## Mean nearest-neighbour distance, band gap, transverse speed of sound and formation energy of crystals that contain nitrogen

The following table summarizes the mean nearest-neighbour distance, band gap, transverse speed of sound and formation energy of 6 crystals that contain nitrogen, as calculated with the unnamed plane-wave code at the r2SCAN+D3(BJ)-ATM level.

```json
[
  {"crystal": "GaBPN", "structure": "P3m1", "mean nearest-neighbour distance (Å)": 1.77, "band gap (eV)": 0.8, "transverse speed of sound (km/s)": 5.39, "formation energy (eV/atom)": -0.5273},
  {"crystal": "YScInN3", "structure": "Imm2", "mean nearest-neighbour distance (Å)": 2.29, "band gap (eV)": 1.6, "transverse speed of sound (km/s)": 4.24, "formation energy (eV/atom)": -1.3742},
  {"crystal": "TaNbN2", "structure": "P-6m2", "mean nearest-neighbour distance (Å)": 2.20, "band gap (eV)": 0.0, "transverse speed of sound (km/s)": 4.39, "formation energy (eV/atom)": -1.3287},
  {"crystal": "AlBPN", "structure": "P3m1", "mean nearest-neighbour distance (Å)": 1.77, "band gap (eV)": 1.6, "transverse speed of sound (km/s)": 6.49, "formation energy (eV/atom)": -0.8943},
  {"crystal": "ScInN2", "structure": "P3m1", "mean nearest-neighbour distance (Å)": 2.11, "band gap (eV)": 1.8, "transverse speed of sound (km/s)": 3.08, "formation energy (eV/atom)": -1.0338},
  {"crystal": "In4SbN3", "structure": "P-43m", "mean nearest-neighbour distance (Å)": 2.29, "band gap (eV)": 0.0, "transverse speed of sound (km/s)": 2.06, "formation energy (eV/atom)": 0.2008}
]
```

The transverse speed of sound ranges from 2.06 km/s for In4SbN3 to 6.49 km/s for AlBPN. A larger mean nearest-neighbour distance is generally accompanied by a lower transverse speed of sound, although the trend is not strict.

Contrary to this tendency, YScInN3 has a larger mean nearest-neighbour distance than ScInN2 (2.29 Å against 2.11 Å), while its transverse speed of sound is higher (4.24 km/s against 3.08 km/s). A mean transverse speed of sound of 3.13 km/s is obtained for the 3 crystals that contain indium, and one of 5.42 km/s for the remaining crystals.

The synthesizability of these crystals cannot be inferred from calculations of this kind, and a number of them exist only on paper.